**Calculated formation energy, minimum optical phonon frequency and maximum zone-centre phonon frequency without LO shift for crystals of four elements**

The table lists the formation energy, minimum optical phonon frequency and maximum zone-centre phonon frequency without LO shift of 12 crystals of four elements, calculated with SevenNet-0 in SevenNet. No calculation is needed for the mean atomic mass, which the formula fixes.

\begin{tabular}{lrrrrr}
\hline
crystal & structure & mean atomic mass (u) & formation energy (eV/atom) & min. optical phonon at Γ (cm⁻¹) & max. phonon at Γ, no LO shift (cm⁻¹) \\
\hline
GdY3Al4O12 & Pm & 36 & -3.3386 & 103.66 & 699.67 \\
Y2HfGeO7 & Cm & 49 & -3.0962 & 93.80 & 869.51 \\
Ba2TaAlO6 & P4/mmm & 58 & -2.9863 & 91.95 & 665.83 \\
Ti2FeCoSb2 & R3m & 76 & -0.5853 & 74.74 & 214.99 \\
Cu2ZnSnS4 & I-42m & 55 & -0.4676 & 71.39 & 296.24 \\
GaIn4As2P3 & I-4m2 & 77 & -0.2420 & 46.25 & 304.76 \\
ScCuSn2O6 & Amm2 & 44 & -1.5772 & -114.56 & 731.36 \\
AlInCd2O5 & P6\_3/mmc & 50 & -1.4683 & -114.72 & 645.63 \\
HfSi2GeO8 & I-4m2 & 36 & -2.5248 & -117.88 & 1026.22 \\
HfRuPb2O6 & P4/mmm & 79 & -1.7453 & -124.80 & 640.29 \\
LiYZr2O6 & Amm2 & 37 & -3.0531 & -184.45 & 767.69 \\
Sc2AlInN4 & P4/mmm & 36 & -1.1055 & -329.24 & 536.84 \\
\hline
\end{tabular}

Of all entries, HfSi2GeO8 has the highest maximum zone-centre phonon frequency without LO shift, at 1026.22 cm⁻¹, and Ti2FeCoSb2 the lowest, at 214.99 cm⁻¹. Across the table, maximum zone-centre phonon frequency without LO shift and formation energy mostly move in opposite directions, a higher maximum zone-centre phonon frequency without LO shift usually meaning a lower formation energy. Compare HfSi2GeO8 and GdY3Al4O12: HfSi2GeO8 has the higher maximum zone-centre phonon frequency without LO shift, 1026.22 cm⁻¹ against 699.67 cm⁻¹, yet its formation energy of -2.5248 eV/atom is higher than the -3.3386 eV/atom found for GdY3Al4O12. Another exception is GaIn4As2P3. Compared with Ti2FeCoSb2, it has a higher maximum zone-centre phonon frequency without LO shift, 304.76 cm⁻¹ against 214.99 cm⁻¹, yet a formation energy that is higher, -0.2420 eV/atom against -0.5853 eV/atom. For the 8 crystals that contain oxygen, the mean maximum zone-centre phonon frequency without LO shift is 755.77 cm⁻¹, compared with 338.21 cm⁻¹ for all other entries.

Where the table lists a negative phonon frequency, read it as imaginary. The structure is then not stable in this form.